Crystals of space group P-6 that contain nitrogen, with calculated elastic constant C13 and bulk modulus

Listed below are 12 crystals of space group P-6 that contain nitrogen together with their elastic constant C13 and bulk modulus. The values come from PET-OMat-S calculations performed in UPET 0.3.1. The mean atomic mass is not a calculated result but follows directly from the chemical formula.

| crystal | mean atomic mass (u) | C13 (GPa) | bulk modulus (GPa) |
|---|---|---|---|
| TaMoN2 | 76.23 | 202.8 | 323 |
| Ta2WN3 | 97.96 | 194.0 | 322 |
| Ta2MoN3 | 83.31 | 183.6 | 306 |
| Ta2NbV3N6 | 57.64 | 166.8 | 297 |
| TiTa2Nb2WN6 | 71.96 | 149.6 | 281 |
| TaNbVN3 | 61.14 | 150.9 | 277 |
| Zr2HfW3N6 | 83.04 | 150.2 | 277 |
| Ta2Nb2CrWN6 | 72.30 | 171.0 | 276 |
| Ta2CrN3 | 75.99 | 172.3 | 275 |
| ZrTa2N3 | 82.52 | 142.0 | 269 |
| ZrMoN2 | 53.80 | 153.2 | 262 |
| Ti3Cr2MoN6 | 35.63 | 115.7 | 248 |

The bulk moduli range from 248 GPa for Ti3Cr2MoN6 to 323 GPa for TaMoN2. In general, the elastic constant C13 rises with the bulk modulus, though not in every case. One departure concerns TiTa2Nb2WN6 and Ta2CrN3. The bulk modulus is 281 GPa for TiTa2Nb2WN6 and 275 GPa for Ta2CrN3, while the elastic constant C13 is 149.6 GPa and 172.3 GPa respectively, so the elastic constant C13 of TiTa2Nb2WN6 is lower despite the higher bulk modulus. The 9 crystals that contain tantalum have a mean bulk modulus of 292 GPa, compared with 262 GPa for the others.